The table below lists the density and volume per atom of 10 crystals that contain gallium, calculated with PBE in the unnamed code. It should be added that the mean atomic mass follows from the formula alone and is not an outcome of the calculations.

```
crystal,mean atomic mass (u),density (g/cm³),volume per atom (Å³)
AlGa3P4 (P-4m2),45,3.6,20.88
GaP2 (Pnnm),44,4.0,18.41
GaIn3P4 (I-42m),67,4.5,24.92
AlGa2 (P-6m2),55,5.1,18.10
GaIn5As6 (P-4m2),91,5.3,28.77
Ga3As (I4/mmm),71,6.0,19.56
GaSb5 (P6/mmm),113,6.1,30.78
GaAs3 (P4/mmm),74,6.2,19.76
Ga2Sb (P6/mmm),87,6.4,22.63
GaSb3 (Fm-3m),109,7.0,25.67
```

On the whole, a larger volume per atom is accompanied by a higher mean atomic mass. AlGa3P4 and Ga3As go against this tendency. AlGa3P4 has the larger volume per atom of the two (20.88 Å³ against 19.56 Å³). Yet its mean atomic mass is lower: 45 u against 71 u. The tendency is also not borne out by GaIn3P4 and GaAs3. In this case the crystal with the larger volume per atom, GaIn3P4 at 24.92 Å³ versus 19.76 Å³, has the lower mean atomic mass, 67 u against 74 u. The volume per atom ranges from 18.10 Å³ for AlGa2 to 30.78 Å³ for GaSb5. Of the crystals in the table, 3 contain antimony. Their volume per atom averages 26.36 Å³, against 21.49 Å³ for the others.